# Calculated density and volume per atom for crystals that contain zinc

The table below covers 8 crystals that contain zinc. Its columns give the density and volume per atom. None of these values was measured. They come from PBE+D3(BJ)+U calculations in VASP 6.6.1. No calculation is behind the mean atomic mass. You can read it off the formula.

| crystal | mean atomic mass (u) | density (g/cm³) | volume per atom (Å³) |
|---|---|---|---|
| HgZnTe2 (R3m) | 130.29 | 6.896 | 31.4 |
| MgZnSe2 (P3m1) | 61.91 | 4.277 | 24.0 |
| ZnHgS2 (R3m) | 82.52 | 6.162 | 22.2 |
| Zn4Se3S (P-43m) | 66.31 | 5.148 | 21.4 |
| Li4ZnCd3As4 (P-43m) | 60.84 | 5.290 | 19.1 |
| ZnSn3O4 (P4mm) | 60.69 | 5.913 | 17.0 |
| ZnSnO2 (P4mm) | 54.02 | 5.410 | 16.6 |
| ZnSiN2 (Pna2_1) | 30.37 | 5.070 | 9.9 |

Of all crystals here, HgZnTe2 has the largest volume per atom: 31.4 Å³. ZnSiN2 has the smallest volume per atom: 9.9 Å³. Crystals with a higher mean atomic mass tend to have a larger volume per atom as well. Compare ZnHgS2 with MgZnSe2. The mean atomic mass is 82.52 u for ZnHgS2 and 61.91 u for MgZnSe2. By the tendency, you would expect the opposite of what we find: the volume per atom of ZnHgS2 is smaller, 22.2 Å³ against 24.0 Å³.